Data set: defect formation energy, density of states near the Fermi level and maximum shift of a host atom of point defects in crystals that contain germanium

We calculate the defect formation energy, density of states near the Fermi level and maximum shift of a host atom of 9 point defects in crystals that contain germanium with PBEsol, running the unnamed code, and collect the results in this table.

```
crystal     crystal structure                                                      defect  defect formation energy (eV)  DOS within 0.4 eV of the Fermi level (states/eV per atom)  max. shift of a host atom (Å)
Co3NiSi3Ge                 R3                                Ge vacancy, cell of 31 atoms                          1.02                                                       0.39                          0.144
PtIrSiGe               Pmc2_1                            N interstitial, cell of 33 atoms                          2.54                                                       0.20                          0.408
CeMn2Ge2               I4/mmm                         Ce-on-Mn antisite, cell of 25 atoms                          2.13                                                       1.56                          0.300
Ni8Ge                  I4/mmm       Ni vacancy (next to 2 Ge and 10 Ni), cell of 26 atoms                          1.15                                                       1.48                          0.049
W5Ge3                P6_3/mcm                          W-on-Ge antisite, cell of 32 atoms                          0.09                                                       0.65                          0.177
Si9GeC2                    Cm                   C vacancy (site 1 of 2), cell of 23 atoms                          0.13                                                       0.17                          1.785
Pt2SiGe                    Pm                           Si interstitial, cell of 33 atoms                          3.56                                                       0.32                          1.577
Ti6SiGe2                P-62m                         Ti-on-Ge antisite, cell of 54 atoms                          3.22                                                       0.75                          0.094
Pt8Si3Ge                 P2/m  Pt vacancy (next to 1 Ge, 6 Pt and 3 Si), cell of 23 atoms                          1.69                                                       0.32                          0.240
```

The table's highest density of states near the Fermi level belongs to the Ce-on-Mn antisite in CeMn2Ge2 (1.56 states/eV per atom), its lowest to the C vacancy in Si9GeC2 (0.17 states/eV per atom). Crystals with a higher density of states near the Fermi level mostly have a smaller maximum shift of a host atom. The Ce-on-Mn antisite in CeMn2Ge2 breaks the pattern relative to the Ge vacancy in Co3NiSi3Ge. Its density of states near the Fermi level is higher (1.56 states/eV per atom against 0.39 states/eV per atom), while its maximum shift of a host atom is larger (0.300 Å against 0.144 Å). For the 6 crystals that contain silicon, the density of states near the Fermi level averages 0.36 states/eV per atom, compared with 1.23 states/eV per atom for the rest.